# Calculated band gaps for crystals that contain mercury

This table gives 12 crystals that contain mercury with their band gaps, calculated in GPAW with RPBE. Relaxation of the structures was done earlier, with PBEsol. Mean atomic mass is not a calculated result. It follows from the formula.

| crystal | mean atomic mass (u) | band gap (eV) |
|---|---|---|
| Hg2PF (R3m) | 112.79 | 0.0 |
| Cd2Hg2Te2SeS (Pmm2) | 124.03 | 0.0 |
| Hg2PBr (R3m) | 128.01 | 0.0 |
| ZnCdHg4Se6 (Cm) | 121.16 | 0.0 |
| Cd2Hg2SeS3 (Cm) | 100.14 | 0.3 |
| Zn2CdHgTe2Se2 (Pmm2) | 107.11 | 0.4 |
| HgTe (P3_121) | 164.09 | 0.4 |
| Zn2BeHgTe2Se2 (Pmm2) | 94.19 | 0.5 |
| Mg3Hg3Se2S4 (Cm) | 80.07 | 0.6 |
| ZnHgS2 (P3m1) | 82.52 | 0.7 |
| MgCd2HgSe2S2 (Pm) | 83.97 | 1.0 |
| HgPb2F6 (I4/mmm) | 81.00 | 1.4 |

On the whole, mean atomic mass runs against band gap: the larger the band gap, the lower the mean atomic mass, with exceptions. HgTe and Hg2PF go against this: HgTe has the larger band gap (0.4 eV against 0.0 eV) but the higher mean atomic mass (164.09 u against 112.79 u). Likewise, MgCd2HgSe2S2 has a larger band gap than Mg3Hg3Se2S4 (1.0 eV vs. 0.6 eV) but a higher mean atomic mass (83.97 u vs. 80.07 u). RPBE usually gives band gaps smaller than measured.